Crystals that contain silver and their calculated elastic constant C12, elastic constant C11 and volume per atom

This brief covers 13 crystals that contain silver. Their elastic constant C12, elastic constant C11 and volume per atom, as listed in the table, were calculated with PBEsol in VASP.

| crystal | C12 (GPa) | C11 (GPa) | volume per atom (Å³) |
|---|---|---|---|
| NbAg3S4 (P-43m) | 11.5 | 66.3 | 26.07 |
| Cs2AgBiCl6 (Fm-3m) | 20.9 | 48.8 | 30.40 |
| KAgO (I4/mmm) | 28.2 | 58.9 | 21.62 |
| AlAgSe2 (R-3m) | 28.9 | 88.5 | 22.78 |
| CuAgCl2 (P-4m2) | 36.8 | 54.6 | 21.58 |
| AgBr (CsCl type) | 37.2 | 95.0 | 21.28 |
| SrAg2Se2 (P-3m1) | 42.9 | 92.0 | 23.75 |
| AgS (zinc blende) | 71.5 | 75.2 | 21.74 |
| Ag2Se (antifluorite) | 72.7 | 73.5 | 20.78 |
| ZnAgP (half-Heusler) | 80.0 | 117.0 | 17.15 |
| InCu2Ag (F-43m) | 122.9 | 116.0 | 15.16 |
| AlAgO2 (I-42d) | 128.5 | 154.7 | 12.53 |
| CuAg (CsCl type) | 137.6 | 134.8 | 14.03 |

Crystals with a higher elastic constant C12 tend to have a smaller volume per atom. SrAg2Se2 and KAgO run against this tendency. The elastic constant C12 of SrAg2Se2 is higher (42.9 GPa against 28.2 GPa), yet its volume per atom is larger (23.75 Å³ against 21.62 Å³). The largest volume per atom in the table belongs to Cs2AgBiCl6 (30.40 Å³). The smallest belongs to AlAgO2 (12.53 Å³).